**Films that contain tungsten: work function and density of states near the Fermi level**

What follows is a table of 11 films that contain tungsten. The work function and density of states near the Fermi level in it were calculated at the PBE level with VASP 6.6.1. The crystal structures were relaxed beforehand with PBEsol, not with the method used for these values.

\begin{tabular}{lrrrr}
\hline
crystal & crystal structure & film & work function (eV) & DOS within 0.2 eV of the Fermi level (states/eV per atom) \\
\hline
HfWC(11-20) & P3m1 & 7.7 Å & 3.499 & 0.697 \\
ZrWC2(11-20) & P-6m2 & 9.3 Å & 3.831 & 0.535 \\
Ta3WC2(10-10) & – & 11 Å, W at the surface & 4.023 & 0.573 \\
WMo3N4(11-20) & P-6m2 & 7.1 Å & 4.309 & 0.587 \\
WMo2(001) & Fmmm & 19.9 Å & 4.546 & 0.713 \\
WSiC2(11-20) & P3m1 & 7.7 Å & 4.551 & 0.357 \\
NbW2Mo(010) & Cmm2 & 9.0 Å & 4.601 & 0.778 \\
TaWMo(110) & I4mm & 11.2 Å & 4.602 & 0.711 \\
CoW2Mo2(100) & – & 13 Å, Co at the surface & 4.829 & 0.846 \\
W4Mo(010) & Fmmm & 6.7 Å & 4.845 & 0.922 \\
AlW2(001) & Fmmm & 6.5 Å & 5.614 & 1.186 \\
\hline
\end{tabular}

The highest density of states near the Fermi level in the table belongs to AlW2(001) (1.186 states/eV per atom). The lowest belongs to WSiC2(11-20) (0.357 states/eV per atom). There is a general tendency for the density of states near the Fermi level to be higher when the work function is larger, but it is a tendency, not a strict rule.

WSiC2(11-20) and HfWC(11-20) go against the trend. The work function is larger for WSiC2(11-20) (4.551 eV versus 3.499 eV), but the density of states near the Fermi level of WSiC2(11-20) (0.357 states/eV per atom) is lower than that of HfWC(11-20) (0.697 states/eV per atom). The work function hardly separates WSiC2(11-20) (4.551 eV) from NbW2Mo(010) (4.601 eV), but the density of states near the Fermi level does: 0.357 states/eV per atom for the first and 0.778 states/eV per atom for the second.